The table lists density and volume per atom for 9 crystals of space group P-6m2 that contain nitrogen, calculated with LDA in CP2K. Mean atomic mass is fixed by the formula and is not a calculated quantity. Volumes from LDA are usually slightly below measured values, which makes densities slightly too high.

```json
[
  {"crystal": "AlB5N6", "density (g/cm³)": 2.4, "mean atomic mass (u)": 13.8, "volume per atom (Å³)": 9.617},
  {"crystal": "AlPN2", "density (g/cm³)": 3.0, "mean atomic mass (u)": 21.5, "volume per atom (Å³)": 11.915},
  {"crystal": "AlP5N6", "density (g/cm³)": 3.0, "mean atomic mass (u)": 22.2, "volume per atom (Å³)": 12.472},
  {"crystal": "B3AsN2", "density (g/cm³)": 3.2, "mean atomic mass (u)": 22.6, "volume per atom (Å³)": 11.862},
  {"crystal": "AlGa5N6", "density (g/cm³)": 5.0, "mean atomic mass (u)": 38.3, "volume per atom (Å³)": 12.832},
  {"crystal": "Mo2PN", "density (g/cm³)": 8.4, "mean atomic mass (u)": 59.2, "volume per atom (Å³)": 11.752},
  {"crystal": "Ti4ZnPbN2", "density (g/cm³)": 7.7, "mean atomic mass (u)": 61.5, "volume per atom (Å³)": 13.302},
  {"crystal": "InN", "density (g/cm³)": 7.0, "mean atomic mass (u)": 64.4, "volume per atom (Å³)": 15.305},
  {"crystal": "Zr4AlInN2", "density (g/cm³)": 6.9, "mean atomic mass (u)": 66.8, "volume per atom (Å³)": 16.187}
]
```

Volume per atom and mean atomic mass tend to rise together: where volume per atom is larger, mean atomic mass is mostly higher. The tendency does not hold for AlP5N6 and Mo2PN. Although the volume per atom of AlP5N6 (12.472 Å³) is larger than that of Mo2PN (11.752 Å³), its mean atomic mass (22.2 u) is lower than that of Mo2PN (59.2 u). Volume per atom ranges from 9.617 Å³ for AlB5N6 to 16.187 Å³ for Zr4AlInN2.